The table below lists the mean nearest-neighbour distance, formation energy and band gap of 7 crystals of three elements, all calculated with PBE+D3 in SIESTA 5.4.2.

```
crystal,structure,mean nearest-neighbour distance (Å),formation energy (eV/atom),band gap (eV)
Ag3PO3,R3c,1.941,-0.82,1.31
Ge2As2O,Cmc2_1,2.119,-0.35,0.45
Al7BP8,R3m,2.304,-0.51,1.02
Ga3In2As5,C2,2.528,-0.32,0.00
Al2SbAs,P3m1,2.555,-0.29,0.58
Zn3Cd5Te8,Cm,2.731,-0.32,0.86
K4ZnP2,R-3m,2.828,-0.45,1.01
```

With 1.31 eV, Ag3PO3 shows the largest band gap in the table, while the smallest band gap, 0.00 eV, belongs to Ga3In2As5. Crystals with a higher formation energy tend to have a smaller band gap. Compared with Ga3In2As5, Al2SbAs has a higher formation energy (-0.29 eV/atom vs. -0.32 eV/atom) and still a larger band gap (0.58 eV vs. 0.00 eV), contrary to the trend.